Calculated values of the effective hole mass, minimum direct gap and mean nearest-neighbour distance are reported here for 9 crystals of three elements. All calculations used LDA as implemented in GPAW.

| crystal | hole mass (mₑ) | minimum direct gap (eV) | mean nearest-neighbour distance (Å) |
|---|---|---|---|
| LiInS2 (P3m1) | 0.72 | 0.6 | 2.37 |
| Ga3As2P (Cc) | 0.12 | 0.9 | 2.38 |
| Mo2Te3Se (P3m1) | 1.91 | 1.0 | 2.63 |
| TiZnN2 (P3m1) | 0.41 | 1.4 | 1.95 |
| Al4AsP3 (I-42m) | 0.32 | 1.4 | 2.36 |
| AlPN2 (R3m) | 0.46 | 1.5 | 1.81 |
| Hf2CN4 (P-3m1) | 1.59 | 2.7 | 1.70 |
| LuVO4 (I4_1/amd) | 8.51 | 2.9 | 1.77 |
| Al2Si2O7 (Fd-3m) | 1.40 | 4.3 | 1.80 |

The largest mean nearest-neighbour distance in the table belongs to Mo2Te3Se (2.63 Å). The smallest belongs to Hf2CN4 (1.70 Å). Crystals with a larger mean nearest-neighbour distance tend to have a smaller minimum direct gap. The tendency does not hold for Mo2Te3Se compared with LiInS2. Although the mean nearest-neighbour distance of Mo2Te3Se is larger, 2.63 Å as opposed to 2.37 Å, its minimum direct gap of 1.0 eV is larger than the 0.6 eV of LiInS2.